**Mean nearest-neighbour distance and elastic constant C11 of crystals that contain cadmium**

The table lists the mean nearest-neighbour distance and elastic constant C11 of 17 crystals that contain cadmium, calculated with SevenNet-0+D3(BJ) in SevenNet 0.13.0.

```
crystal      structure  mean nearest-neighbour distance (Å)  C11 (GPa)
CdHg4Te5         I-4m2                                2.835       52.0
CdTe          wurtzite                                2.826       50.0
CdBr2             R-3m                                2.803       44.3
CaZnCdTe3         P3m1                                2.781       46.3
InCdAsTe           R3m                                2.683       56.4
Mg2Cd2TeSe3       P3m1                                2.612       64.0
Cd4TeSeS2         P3m1                                2.590       64.0
CdHg4S5          I-4m2                                2.559       70.4
Zn2Cd2SeS3         R3m                                2.425       89.8
Mg2ZnCdS4         P3m1                                2.410       89.2
In2CdO4         spinel                                2.206      168.4
Mg4ZnCdO6        P-3m1                                2.133      255.9
MgGa4CdO8        F-43m                                2.019      210.3
MgZn2CdO4         P3m1                                2.004      158.7
MgCdGe2O6           R3                                1.936      310.2
CsCdCO3F         P-6m2                                1.853       84.1
CdH2O2           P-3m1                                1.246       98.0
```

The largest mean nearest-neighbour distance belongs to CdHg4Te5 (2.835 Å), the smallest mean nearest-neighbour distance to CdH2O2 (1.246 Å). As a rule, the elastic constant C11 is lower where the mean nearest-neighbour distance is larger. Against this, In2CdO4 has a larger mean nearest-neighbour distance than CsCdCO3F (2.206 Å against 1.853 Å) but a higher elastic constant C11 (168.4 GPa against 84.1 GPa). Mg4ZnCdO6 is also an exception: its mean nearest-neighbour distance is larger than that of CdH2O2 (2.133 Å against 1.246 Å), yet its elastic constant C11, 255.9 GPa, is higher than the 98.0 GPa of CdH2O2.